Here are 8 point defects in crystals that contain sulfur, each with its maximum shift of a host atom, gap between filled and empty levels, defect formation energy and outward shift of the neighbours as calculated by LDA. The calculations were run in GPAW.

| crystal | crystal structure | defect | max. shift of a host atom (Å) | gap between filled and empty levels (eV) | defect formation energy (eV) | mean outward shift of neighbours (Å) |
|---|---|---|---|---|---|---|
| BeGaAgS3 | P-1 | Be-on-Ag antisite, cell of 36 atoms | 1.3 | 0.00 | -0.55 | -0.2 |
| W2MoS6 | – | W-on-S antisite (next to 3 W), sheet, cell of 27 atoms | 0.1 | 0.05 | 7.16 | 0.0 |
| ZnS | P6_3mc | Zn vacancy (site 2 of 3), cell of 35 atoms | 0.1 | 0.00 | 2.29 | -0.1 |
| Al2SeS | P-6m2 | Se vacancy, cell of 31 atoms | 0.3 | 0.76 | 2.95 | -0.2 |
| MoS2 | – | S vacancy, sheet, cell of 35 atoms | 0.1 | 1.04 | 3.29 | 0.0 |
| Li2S | antifluorite | S vacancy, cell of 47 atoms | 0.0 | 1.14 | 4.89 | 0.0 |
| Ge2TeS | Cm | S vacancy, cell of 35 atoms | 0.3 | 0.00 | 2.43 | -0.1 |
| Cd6Te2SeS3 | P3m1 | Se-on-Te antisite (site 1 of 2), cell of 36 atoms | 0.1 | 0.00 | -0.54 | -0.1 |

No crystal here exceeds the W-on-S antisite in W2MoS6 in defect formation energy, which reaches 7.16 eV, and none falls below the Be-on-Ag antisite in BeGaAgS3, at -0.55 eV. As a rule of thumb, the defect formation energy follows the gap between filled and empty levels here. A crystal whose gap between filled and empty levels is larger mostly has a defect formation energy that is higher. The tendency does not hold everywhere. Compared with the W-on-S antisite in W2MoS6, the S vacancy in MoS2 has a larger gap between filled and empty levels (1.04 eV against 0.05 eV) but a lower defect formation energy (3.29 eV against 7.16 eV).

These defects carry no charge, and their energies are calculated for atoms exchanged with the pure elements.